### Tabulated density and volume per atom of crystals that contain arsenic

For 7 crystals that contain arsenic, the density and volume per atom were calculated with SevenNet-0 in SevenNet. The values are collected in the following table. Unlike the other columns, the mean atomic mass is obtained from the formula rather than from the calculations.

```
crystal,structure,density (g/cm³),mean atomic mass (u),volume per atom (Å³)
AlGa3As2N2,Fmm2,5.08,51.8,16.92
Si2Sb3AsO14,P3,4.05,36.0,14.76
BaMn2As2,I4/mmm,6.29,79.4,20.97
CdGeAs2,Amm2,5.19,83.7,26.80
Ga4As3N,I-42m,5.25,64.7,20.47
BAs,zinc blende,5.10,42.9,13.96
Pb4As,I4/mmm,10.03,180.7,29.91
```

With 10.03 g/cm³, the density of Pb4As is the highest in the table. That of Si2Sb3AsO14, 4.05 g/cm³, is the lowest. Crystals with a higher mean atomic mass tend to have a higher density as well. AlGa3As2N2 and BAs run against this tendency. AlGa3As2N2 has the higher mean atomic mass of the two (51.8 u and 42.9 u), while its density is lower (5.08 g/cm³ and 5.10 g/cm³).